The table lists the lattice parameter a and formation energy of 8 crystals of space group P6/mmm, calculated with vdW-DF-cx in SIESTA 5.4.2. The mean atomic mass is derived from the formula of each crystal and is not a calculated quantity.

```json
[
  {"crystal": "ZnBe5", "mean atomic mass (u)": 18.41, "a (Å)": 4.24, "formation energy (eV/atom)": 0.13},
  {"crystal": "LiC12", "mean atomic mass (u)": 11.62, "a (Å)": 4.34, "formation energy (eV/atom)": 0.08},
  {"crystal": "NaC12", "mean atomic mass (u)": 12.86, "a (Å)": 4.35, "formation energy (eV/atom)": 0.10},
  {"crystal": "ScBe5", "mean atomic mass (u)": 15.00, "a (Å)": 4.52, "formation energy (eV/atom)": -0.24},
  {"crystal": "HfBe5", "mean atomic mass (u)": 37.26, "a (Å)": 4.54, "formation energy (eV/atom)": -0.24},
  {"crystal": "CaZn3Cu2", "mean atomic mass (u)": 60.55, "a (Å)": 5.17, "formation energy (eV/atom)": -0.23},
  {"crystal": "ScPt5", "mean atomic mass (u)": 170.06, "a (Å)": 5.21, "formation energy (eV/atom)": -0.43},
  {"crystal": "LuPt5", "mean atomic mass (u)": 191.73, "a (Å)": 5.25, "formation energy (eV/atom)": -0.56}
]
```

Of the crystals listed, ZnBe5 has the highest formation energy (0.13 eV/atom) and LuPt5 the lowest formation energy (-0.56 eV/atom). As a rule, though with exceptions, the crystals with a higher formation energy have a smaller lattice parameter a. The tendency does not hold for CaZn3Cu2 and ScBe5. The formation energy of CaZn3Cu2 is higher, -0.23 eV/atom against -0.24 eV/atom, but its lattice parameter a, 5.17 Å, is larger than that of ScBe5, 4.52 Å.